Crystals of space group Amm2: minimum optical phonon frequency, transverse speed of sound, formation energy and mean nearest-neighbour distance

The following table gathers the minimum optical phonon frequency, transverse speed of sound, formation energy and mean nearest-neighbour distance of 14 crystals of space group Amm2. All values come from calculations with PET-OMAD-S, carried out in UPET 0.3.1.

\begin{tabular}{lrrrr}
\hline
crystal & min. optical phonon at Γ (cm⁻¹) & transverse speed of sound (km/s) & formation energy (eV/atom) & mean nearest-neighbour distance (Å) \\
\hline
Nb3Cu2TeS6 & 40.54 & 2.583 & -0.8613 & 2.368 \\
La2Hg3Pt3 & 42.12 & 1.345 & -0.6857 & 2.877 \\
Ti3Nb3Si4 & 126.67 & 4.178 & -0.8195 & 2.501 \\
ZrWSi2Ge2 & 75.89 & 3.318 & -0.3034 & 2.719 \\
V2Si3Ge & 176.34 & 4.668 & -0.4375 & 2.543 \\
RbNbS3 & 83.07 & 2.233 & -1.0331 & 2.502 \\
Ca2AgGe & 99.99 & 2.051 & -0.4530 & 2.905 \\
YSc3In2N6 & 119.06 & 4.328 & -1.2400 & 2.232 \\
Ca2AlSb & 95.00 & 2.595 & -0.6199 & 2.985 \\
Ta3WMo2 & 101.76 & 2.064 & -0.0768 & 2.715 \\
MoPN3 & 153.67 & 3.842 & -0.4009 & 1.710 \\
HfV3Si8 & 138.41 & 3.901 & -0.4606 & 2.456 \\
CaHfPt2 & 78.62 & 1.711 & -0.8699 & 2.775 \\
ZrTiCu2 & 116.74 & 1.880 & -0.0779 & 2.582 \\
\hline
\end{tabular}

On the whole, crystals with a higher transverse speed of sound also tend to have a higher minimum optical phonon frequency, although the trend is not without exceptions. ZrWSi2Ge2 is one case that doesn't fit. Its transverse speed of sound of 3.318 km/s is higher than the 1.880 km/s of ZrTiCu2. Its minimum optical phonon frequency of 75.89 cm⁻¹ is lower than the 116.74 cm⁻¹ of ZrTiCu2. Although the transverse speed of sound of Nb3Cu2TeS6, 2.583 km/s, is close to that of Ca2AlSb, 2.595 km/s, the minimum optical phonon frequency of the two is clearly different: 40.54 cm⁻¹ against 95.00 cm⁻¹. The minimum optical phonon frequency ranges from 40.54 cm⁻¹ for Nb3Cu2TeS6 up to 176.34 cm⁻¹ for V2Si3Ge. The 4 crystals that contain silicon have a mean minimum optical phonon frequency of 129.33 cm⁻¹, while the remaining ones average 93.06 cm⁻¹.